**Computed distance to the site's neighbours and change in volume per atom for point defects in crystals that contain gallium**

Collected here are the distance to the site's neighbours and change in volume per atom of 14 point defects in crystals that contain gallium. None of the values is taken from experiment, since each was obtained in a PET-OMat-S+D3(BJ) calculation with UPET 0.3.1.

| crystal | crystal structure | defect | mean distance to neighbours (Å) | change in volume (%) |
|---|---|---|---|---|
| GaIn3Te2Se2 | P3m1 | Ge-doped, cell of 32 atoms | 2.691 | −1.46 |
| AlGa2In2As5 | R3m | Zn-doped, cell of 40 atoms | 2.473 | −0.31 |
| AlGa2InAs4 | R3m | Zn-doped, cell of 48 atoms | 2.465 | −0.18 |
| AlGaInAs3 | P3m1 | 25% Si | 2.443 | 0.05 |
| GaIn3O6 | R3 | W-doped, cell of 40 atoms | 2.120 | 0.11 |
| AlGa2As3 | Imm2 | Ge-doped, −1% biaxial strain in the (001) plane, cell of 30 atoms | 2.408 | 0.24 |
| InGaZnO4 | R3m | Ge-doped, cell of 28 atoms | 1.899 | 0.89 |
| AlGaCu2O4 | P-3m1 | 12.5% Mg | 1.908 | 0.97 |
| GaInS2 | P-6m2 | 25% Br | 2.875 | 1.02 |
| Ga2SeS | P-6m2 | Sb-doped, cell of 32 atoms | 2.613 | 1.36 |
| AlGa4As5 | I-4 | Sn-doped, cell of 40 atoms | 2.618 | 1.40 |
| GaCuSe2 | I-42d | 12.5% Hf | 2.535 | 1.48 |
| Ga2In6Se5S3 | Pm | 20% Br | 2.743 | 1.99 |
| GaIn2N3 | Cm | 16.7% Pb | 2.220 | 2.69 |

The calculated change in volume per atom reaches its largest value for GaIn2N3 with 16.7% Pb, namely 2.69 %, and its smallest for Ge-doped GaIn3Te2Se2, namely −1.46 %. No evident connection between the distance to the site's neighbours and the change in volume per atom can be read from the table.